## Computed electron affinity, band gap and ionisation energy for films that contain germanium

We report here the electron affinity, band gap and ionisation energy of 10 films that contain germanium, as calculated at the MS2 level in VASP. All calculations were carried out on structures relaxed beforehand with PBE.

| crystal | crystal structure | film | electron affinity (eV) | band gap (eV) | ionisation energy (eV) |
|---|---|---|---|---|---|
| Mg4SiGe(11-20) | R-3m | 9.0 Å | 3.172 | 0.8 | 3.94 |
| Si4GeSn(100) | Imm2 | 8.1 Å, H-capped | 3.455 | 1.3 | 4.78 |
| GeSnTeSe(11-20) | R3m | 4.2 Å | 3.951 | 1.1 | 5.01 |
| Ge3TeSeS(010) | Cm | 10.0 Å | 4.335 | 0.8 | 5.09 |
| Ge2TeS(010) | Cm | 8.1 Å | 4.077 | 1.0 | 5.11 |
| GeTe(11-20) | R3m | 6.3 Å | 4.431 | 0.7 | 5.11 |
| Si2GeN4(010) | P2_1/m | 7.5 Å | 4.843 | 1.1 | 5.95 |
| Ge2N2O(010) | Cmc2_1 | 11.7 Å | 4.829 | 2.0 | 6.78 |
| SiGeO4(010) | P2_12_12 | 7.0 Å | 4.362 | 3.1 | 7.44 |
| GeSnO4(100) | P-42_1m | 9.3 Å | 6.450 | 1.8 | 8.25 |

In general, the electron affinity tends to be larger where the ionisation energy is higher. The comparison of SiGeO4(010) with Si2GeN4(010) runs counter to this trend. Although SiGeO4(010) has the higher ionisation energy of the two (7.44 eV against 5.95 eV), its electron affinity is smaller (4.362 eV against 4.843 eV).